Calculated mean nearest-neighbour distance, effective electron mass, density and band gap of crystals of four elements

For 11 crystals of four elements, the mean nearest-neighbour distance, effective electron mass, density and band gap were calculated in VASP at the PBE level and are listed in the table.

```
crystal	structure	mean nearest-neighbour distance (Å)	electron mass (mₑ)	density (g/cm³)	band gap (eV)
Al2In3As4P	Imm2	2.518	0.038	4.589	0.4
AlIn3Cd2O8	R-3m	2.086	0.177	6.348	1.1
Ge2BiSbSe5	Cm	2.640	0.203	5.672	0.4
ScGaInN3	P-3m1	2.235	0.299	6.570	0.9
Al2In2SiO8	C2/m	1.884	0.317	4.978	1.7
AlGa3Ag4O8	P-3m1	2.033	0.344	6.756	0.8
K2ZrAl2O6	R-3m	1.952	0.474	3.005	2.8
Cs2SnICl5	I4mm	2.834	0.555	3.416	1.7
Ba3HfTi2O9	Cmmm	2.178	0.682	6.711	2.0
MgZr4ZnO10	Amm2	2.037	1.769	4.609	4.3
Zr2HfTiO8	I-4	1.984	2.721	6.611	3.3
```

Sorting by effective electron mass roughly sorts by band gap too: a larger effective electron mass mostly goes with a larger band gap. AlGa3Ag4O8 goes against this tendency. Its effective electron mass is larger than that of AlIn3Cd2O8 (0.344 mₑ against 0.177 mₑ), yet its band gap is smaller (0.8 eV against 1.1 eV).

Averaged over the 3 crystals that contain zirconium, the effective electron mass is 1.655 mₑ. For the rest it is 0.327 mₑ. The largest effective electron mass in the table belongs to Zr2HfTiO8 (2.721 mₑ), the smallest to Al2In3As4P (0.038 mₑ).